Calculated mean nearest-neighbour distance and minimum direct gap, films that contain yttrium

The following table holds mean nearest-neighbour distance and minimum direct gap of 10 films that contain yttrium, as computed with PBEsol in GPAW.

```
crystal        crystal structure    film  mean nearest-neighbour distance (Å)  minimum direct gap (eV)
RbYCdAs2(010)             Cmc2_1  22.5 Å                               2.8382                    0.411
CaYAsS(110)               P4/mmm  11.4 Å                               2.8158                    0.264
YIn2N3(010)                 Immm   4.8 Å                               2.3081                    0.508
LaYO3(11-20)                P3m1   7.6 Å                               2.2061                    3.188
NaYSO(11-20)                P3m1   8.5 Å                               2.1837                    2.996
YNbSN2(11-20)              P-6m2   5.5 Å                               2.1009                    1.079
Y2HfO5(001)                 Cmcm  16.1 Å                               2.0939                    3.316
Y2TeO6(10-11)                R-3   4.9 Å                               1.9666                    3.047
YVO4(110)               I4_1/amd   7.5 Å                               1.8010                    2.706
Y2Si2O7(010)              P2_1/c  10.8 Å                               1.7404                    4.202
```

The minimum direct gap is largest for Y2Si2O7(010) (4.202 eV) and smallest for CaYAsS(110) (0.264 eV). We see a general tendency for a larger mean nearest-neighbour distance to go with a smaller minimum direct gap. Not every pair follows the pattern. For LaYO3(11-20) and YVO4(110), the mean nearest-neighbour distances are 2.2061 Å and 1.8010 Å, so LaYO3(11-20) has the larger mean nearest-neighbour distance, yet the minimum direct gaps are 3.188 eV and 2.706 eV, and the minimum direct gap of LaYO3(11-20) is the larger one. YNbSN2(11-20) matches Y2HfO5(001) closely in mean nearest-neighbour distance (2.1009 Å against 2.0939 Å) but not in minimum direct gap, where it has 1.079 eV against 3.316 eV.